# Exercise: mean nearest-neighbour distance, band gap and net spin moment per atom for crystals of three elements

This exercise uses 6 crystals of three elements. Their mean nearest-neighbour distance, band gap and net spin moment per atom come from calculations with AM05+U in VASP 6.6.1.

| crystal | mean nearest-neighbour distance (Å) | band gap (eV) | net moment per atom (μB) |
|---|---|---|---|
| NiHgF3 (cubic perovskite) | 2.17 | 0.0 | 0.4 |
| Co3InN (Pm-3m) | 2.05 | 0.0 | 0.5 |
| GdYN2 (P-6m2) | 2.32 | 0.3 | 1.8 |
| Sr3NiO4 (Pm-3m) | 2.49 | 0.8 | 0.2 |
| MgMnSe2 (P-4m2) | 2.57 | 2.5 | 0.0 |
| MgMnS2 (P-4m2) | 2.45 | 3.2 | 0.0 |

The mean nearest-neighbour distance and the band gap mostly rise together. A crystal with a larger mean nearest-neighbour distance usually has a larger band gap. Compare Sr3NiO4 and MgMnS2. The mean nearest-neighbour distance is larger for Sr3NiO4, 2.49 Å against 2.45 Å. Still, the band gap of Sr3NiO4 is smaller, 0.8 eV against 3.2 eV. The mean nearest-neighbour distance ranges from 2.05 Å for Co3InN to 2.57 Å for MgMnSe2.